Films with (010) faces: electron affinity, band gap and ionisation energy

For 10 films with (010) faces, electron affinity, band gap and ionisation energy were calculated with LDA in CP2K 2026.2, and the table gives the results. All calculations use structures relaxed with PBEsol.

```
crystal,crystal structure,film,electron affinity (eV),band gap (eV),ionisation energy (eV)
Cd3HgTe4(010),Cm,6.9 Å,3.8,1.7,5.5
Ge5Te4S(010),Cm,4.1 Å,4.2,0.6,4.7
Sc2InN3(010),Immm,9.1 Å,3.4,1.1,4.5
K3Na2Cl5(010),Immm,6.1 Å,1.7,4.8,6.6
Sb4Te3Se3(010),C2/m,8.3 Å,4.3,0.8,5.1
AlIn2Sb2P(010),Cm,4.4 Å,3.8,1.5,5.3
CaZrS3(010),Pnma,5.5 Å,4.6,1.6,6.3
Ga4InAs2P3(010),Cm,4.0 Å,3.9,1.6,5.5
Al6As5P(010),Cm,6.0 Å,5.2,0.3,5.5
ZrTiO4(010),Pc,14.9 Å,4.6,2.9,7.5
```

The largest band gap is that of K3Na2Cl5(010), at 4.8 eV, and the smallest is that of Al6As5P(010), at 0.3 eV. Ionisation energy and band gap tend to rise together in this table. The tendency fails for Al6As5P(010) and Sc2InN3(010): ionisation energy 5.5 eV against 4.5 eV, band gap 0.3 eV against 1.1 eV. The crystal with the higher ionisation energy, Al6As5P(010), has the smaller band gap.